Using PET-MAD-S 1.6 as implemented in UPET, we computed the mean nearest-neighbour distance and surface energy of 10 films with (001) faces that contain silver, and the table shows them side by side.

| crystal | crystal structure | film | mean nearest-neighbour distance (Å) | surface energy (J/m²) |
|---|---|---|---|---|
| Zr2Ag(001) | I4/mmm | 6.0 Å | 2.9437 | 2.5 |
| Ag(001) | fcc | 12.4 Å | 2.8836 | 1.0 |
| BaTiAg2Se4(001) | I222 | 8.4 Å | 2.5688 | 0.3 |
| Cs2AgF4(001) | I4/mmm | 14.8 Å | 2.4368 | 0.1 |
| TaAg(001) | P4/nmm | 6.0 Å | 2.8124 | 4.6 |
| Ag2Se(001) | P2_12_12_1 | 3.8 Å | 2.5873 | 0.3 |
| Ag2Pd(001) | Immm | 4.3 Å | 2.7705 | 1.2 |
| AgAu2Sn(001) | Cmcm | 7.4 Å | 2.8640 | 0.6 |
| AgCl(001) | rock salt | 11.2 Å | 2.7127 | 0.2 |
| AgAu4(001) | C2/m | 18.4 Å | 2.8557 | 1.0 |

The highest surface energy in the table belongs to TaAg(001), at 4.6 J/m², and the lowest surface energy to Cs2AgF4(001), at 0.1 J/m². Where the surface energy is higher, the mean nearest-neighbour distance is usually larger too. One pair that goes against it is TaAg(001) and Ag(001). Although TaAg(001) has the higher surface energy, 4.6 J/m² compared with 1.0 J/m², its mean nearest-neighbour distance of 2.8124 Å is smaller than the 2.8836 Å of Ag(001).